Calculated values of density of states near the Fermi level and surface energy across films that contain niobium

Using Quantum ESPRESSO at the PBE level, we calculated the density of states near the Fermi level and surface energy of 18 films that contain niobium. The results are tabulated below.

```
crystal         crystal structure    film  DOS within 0.2 eV of the Fermi level (states/eV per atom)  surface energy (J/m²)
TiNbN2(001)              I4_1/amd   6.5 Å                                                        0.6                  1.272
Ta2NbV2C5(010)               Immm   6.6 Å                                                        0.5                  1.389
TiTaNbC3(110)                I4mm   6.7 Å                                                        0.2                  1.478
Ta3NbC4(110)               P4/mmm  11.2 Å                                                        0.3                  1.521
Nb5Sb4(001)                  I4/m   7.1 Å                                                        0.9                  1.607
Ti5Nb(010)                     Cm   5.7 Å                                                        1.7                  1.912
TiNbSi4(010)                 Amm2   5.3 Å                                                        0.7                  1.933
Nb2V2CN3(010)                  Cm   7.6 Å                                                        0.5                  2.244
NbAlCo2(110)               P4/mmm   7.9 Å                                                        1.1                  2.308
Ta3Nb(010)                   Cmmm   7.1 Å                                                        1.3                  2.309
NbRu3(111)             Cu3Au type   6.7 Å                                                        1.3                  2.316
TaNbN2(11-20)               P-6m2   6.0 Å                                                        0.6                  2.472
Nb3W2Mo(11-20)               P3m1   9.1 Å                                                        0.9                  2.611
TiNb3N4(100)                 Imm2   7.4 Å                                                        0.6                  2.657
TaNb3Ru4(010)                Cmmm  18.0 Å                                                        0.9                  2.828
NbN(11-20)                WC type  13.3 Å                                                        0.4                  2.848
Ta2Nb3N5(010)                Amm2  14.8 Å                                                        0.3                  3.079
TaNbC2(10-10)                R-3m   5.5 Å                                                        0.4                  3.187
```

Of the crystals listed, TaNbC2(10-10) has the highest surface energy (3.187 J/m²) and TiNbN2(001) the lowest (1.272 J/m²). Within this set, knowing the density of states near the Fermi level of a crystal says little about its surface energy.